# Calculated work function, surface energy and density of states near the Fermi level for films that contain titanium

For 16 films that contain titanium, the work function, surface energy and density of states near the Fermi level were calculated with PBEsol, using ABINIT, and are collected in the following table.

```
crystal	crystal structure	film	work function (eV)	surface energy (J/m²)	DOS within 0.2 eV of the Fermi level (states/eV per atom)
Ti2C(11-20)	R-3m	6.1 Å	3.173	3.189	1.22
ZrTiSi2(100)	Pmn2_1	5.5 Å	3.933	2.072	0.55
TiSi2(100)	Fddd	4.8 Å	3.954	2.227	0.62
TiWSi2(100)	Imm2	7.7 Å	3.997	2.395	0.55
TiAg(110)	P4/nmm	8.1 Å	4.062	1.835	1.15
TiSi(001)	Pnma	7.4 Å	4.132	2.689	1.04
ZrTiC2(010)	Pmmn	9.0 Å	4.192	1.740	0.16
Hf2TiC3(010)	Immm	9.0 Å	4.257	1.888	0.16
Ti2SiC(100)	Imm2	4.4 Å	4.292	2.325	0.91
TiAl2(001)	I4_1/amd	6.0 Å	4.336	1.755	0.43
TiWSi4(110)	F222	8.1 Å	4.366	2.630	0.51
Ti2AlMo(110)	Heusler	11.1 Å	4.478	2.268	0.97
TiNbMo2(010)	Imm2	8.8 Å	4.518	2.643	1.09
TiC(001)	rock salt	8.6 Å	4.530	1.913	0.16
TiAlRu2(110)	Heusler	6.4 Å	4.707	2.590	0.66
TiRu2(001)	I4_1/amd	5.9 Å	4.808	2.614	1.38
```

No clear tendency is found when the surface energy is compared with the work function in this set. A mean work function of 4.507 eV is found for the 3 crystals that contain aluminium, compared with 4.170 eV for the rest. Of all crystals listed, TiRu2(001) has the largest work function, at 4.808 eV, and Ti2C(11-20) the smallest, at 3.173 eV.